Calculations with r2SCAN in the unnamed code provide the density and mean nearest-neighbour distance of the 17 crystals that contain tin gathered in the table below.

```
crystal        structure  density (g/cm³)  mean nearest-neighbour distance (Å)
CoSnF6             Fm-3m             3.84                                 1.97
Si8GeSn2C5          P3m1             4.00                                 2.02
HfSnO4            I4_1md             8.09                                 2.07
TlCuSnN2           P-4m2             7.61                                 2.29
V6SiSn              Pm-3             6.75                                 2.36
Ni4AgSn2Sb        I4/mmm             8.50                                 2.56
Si3Sn2Pb3             Pm             6.37                                 2.60
SiSn            wurtzite             4.48                                 2.60
Cu5Au5Sn2           P2_1            13.35                                 2.63
Pt2Sn3          P6_3/mmc            11.48                                 2.73
Mg2SnPbS4           Cmmm             4.72                                 2.79
GeSn4Te2S3           R3m             5.51                                 2.84
ThNiSn      half-Heusler             9.63                                 2.84
GeSnSb2Te5            Cm             6.00                                 2.87
SnPb2S3            P-3m1             6.71                                 2.95
InSn           NiAs type             6.69                                 3.08
BaSn                Cmcm             5.32                                 3.32
```

If one sets the mean nearest-neighbour distance against the density, no consistent pattern emerges for these crystals. Of the crystals listed, Cu5Au5Sn2 has the highest density, 13.35 g/cm³, and CoSnF6 the lowest, at 3.84 g/cm³. V6SiSn and SnPb2S3 have nearly the same density, 6.75 g/cm³ and 6.71 g/cm³, but their mean nearest-neighbour distances differ clearly, at 2.36 Å and 2.95 Å.